### Computed net spin moment per atom, volume per atom and density for crystals that contain iron

I calculated the net spin moment per atom, volume per atom and density of 11 crystals that contain iron with PBEsol in Quantum ESPRESSO, and the table below lists the results. I took the mean atomic mass from the formula, not from the calculations.

```
crystal,net moment per atom (μB),volume per atom (Å³),mean atomic mass (u),density (g/cm³)
Be2Fe (P6_3/mmc),0.582,8.294,25,4.930
FeNi3 (Pmmm),1.114,10.588,58,9.093
FeNi3 (Cu3Au type),1.190,10.607,58,9.077
FeCoNiPt (P2/m),1.380,11.990,92,12.761
Mn3FeF8 (P2/m),0.083,12.567,31,4.103
CaLa2FeO6 (R-3),0.200,12.596,47,6.193
MnFe2NiPt2 (P4/mmm),1.768,12.873,103,13.232
ScFeBi2O6 (R3),0.500,12.894,61,7.917
Fe6CoPt5 (P4/mmm),1.668,12.982,114,14.597
YFe5 (P6/mmm),1.534,13.489,61,7.553
Sc2FeSO3 (P-6m2),0.546,14.251,32,3.759
```

- The net spin moment per atom of MnFe2NiPt2, 1.768 μB, is the largest net spin moment per atom here, while that of Mn3FeF8, 0.083 μB, is the smallest net spin moment per atom.
- On the whole the density goes up with the net spin moment per atom, with some exceptions.
- One exception is YFe5: its net spin moment per atom is larger than that of FeNi3 (Pmmm) (1.534 μB against 1.114 μB), yet its density is lower (7.553 g/cm³ against 9.093 g/cm³).
- Taking only the 3 crystals that contain platinum, I get a mean net spin moment per atom of 1.605 μB. The others give 0.719 μB.